We calculated the shear modulus and band gap of 18 crystals that contain boron with GFN1-xTB, using tblite 0.8.0. The results are listed below.

| crystal | structure | shear modulus (GPa) | band gap (eV) |
|---|---|---|---|
| B6AsN5 | P31m | 260.7 | 4.610 |
| B4PN3 | Pm-3m | 174.7 | 0.000 |
| B5As3N2 | Imm2 | 150.2 | 1.345 |
| B8P7N | P3m1 | 147.3 | 1.906 |
| B3P2N | P3m1 | 141.8 | 0.373 |
| B6As2PN3 | P31m | 139.6 | 0.298 |
| B4AsP3 | Cm | 135.3 | 2.286 |
| B3AsP2 | Cmc2_1 | 135.0 | 2.342 |
| B6AsP5 | Cm | 133.8 | 1.939 |
| B3AsP2 | Pmm2 | 132.7 | 1.757 |
| BAs | wurtzite | 132.5 | 2.000 |
| B4P3N | Pm-3m | 130.5 | 0.000 |
| B4BiP3 | Amm2 | 104.3 | 0.682 |
| GaB3P4 | P-43m | 78.9 | 0.161 |
| BN | P-6m2 | 78.6 | 3.972 |
| B6PN5 | P-62m | 70.7 | 1.109 |
| BAs | P-6m2 | 36.7 | 0.438 |
| AlB4AsN4 | Cm | 29.5 | 0.000 |

No clear trend links the band gap to the shear modulus across these crystals. The shear modulus ranges from 29.5 GPa for AlB4AsN4 to 260.7 GPa for B6AsN5.